# Calculated values of volume per atom and density for crystals that contain sulfur

For 11 crystals that contain sulfur, the volume per atom and density were calculated with MACE-MPA-0+D3(BJ) using MACE 0.3.16. The results are tabulated below. No calculation was needed for the mean atomic mass, which followed from the formula.

| crystal | structure | volume per atom (Å³) | density (g/cm³) | mean atomic mass (u) |
|---|---|---|---|---|
| BiSb3Te3SeS2 | Cm | 28.4 | 6.42 | 110 |
| W4Se3S5 | P3m1 | 18.7 | 8.38 | 94 |
| PtSnSe2S2 | P2/m | 22.0 | 6.75 | 89 |
| MgZnHg2S4 | P3m1 | 23.4 | 5.49 | 77 |
| CdS | P6_3mc | 25.3 | 4.74 | 72 |
| Sn3Se2S4 | Cm | 23.3 | 5.09 | 71 |
| ZrSeS | P6_3mc | 23.8 | 4.70 | 67 |
| Zr3Hf4TiS16 | P-3m1 | 21.5 | 4.98 | 65 |
| CdS2 | Pa-3 | 21.0 | 4.66 | 59 |
| Sc4ZnAs4S | R3m | 26.7 | 3.59 | 58 |
| SiSeS | Pban | 26.9 | 2.87 | 46 |

W4Se3S5 had the highest density, at 8.38 g/cm³, and SiSeS the lowest, at 2.87 g/cm³. The mean atomic mass mostly rose with the density across the table. W4Se3S5 and BiSb3Te3SeS2 went against this tendency. W4Se3S5 had the higher density (8.38 g/cm³ against 6.42 g/cm³), yet its mean atomic mass (94 u) was lower than that of BiSb3Te3SeS2 (110 u). BiSb3Te3SeS2 came out less dense than W4Se3S5 while having heavier atoms. Each atom occupied 28.4 Å³ in BiSb3Te3SeS2 against 18.7 Å³ in W4Se3S5, and with density given by mean atomic mass over volume per atom, that accounted for the result.